Calculations with r2SCAN in the unnamed code have now been completed for 7 crystals of space group R-3m, and the table presents the resulting volume per atom, formation energy and density. The mean atomic mass is given by the composition and is therefore independent of the calculations reported here.

| crystal | volume per atom (Å³) | formation energy (eV/atom) | density (g/cm³) | mean atomic mass (u) |
|---|---|---|---|---|
| MgGa2As2 | 21.19 | -0.43 | 4.9 | 63 |
| HfNi3 | 12.58 | -0.50 | 11.7 | 89 |
| HfNiSi4 | 15.38 | -0.35 | 6.3 | 58 |
| Ta2Nb3C5 | 11.20 | -0.72 | 10.4 | 70 |
| Al7Pb | 18.47 | 0.17 | 4.5 | 50 |
| Ta3Al4C6 | 11.18 | -0.43 | 8.3 | 56 |
| AlInP2 | 18.39 | -0.22 | 4.6 | 51 |

The volume per atom ranges from 11.18 Å³ for Ta3Al4C6 to 21.19 Å³ for MgGa2As2. The table shows a tendency for the volume per atom to decrease as the density increases, though not without exceptions.

The comparison of HfNi3 with Ta3Al4C6 runs against this tendency. Although the density of HfNi3 is higher, at 11.7 g/cm³ compared with 8.3 g/cm³, its volume per atom of 12.58 Å³ is larger than the 11.18 Å³ of Ta3Al4C6. Although HfNi3 has the larger volume per atom, it is the denser of the two because its atoms are heavier on average, at 89 u against 56 u for Ta3Al4C6.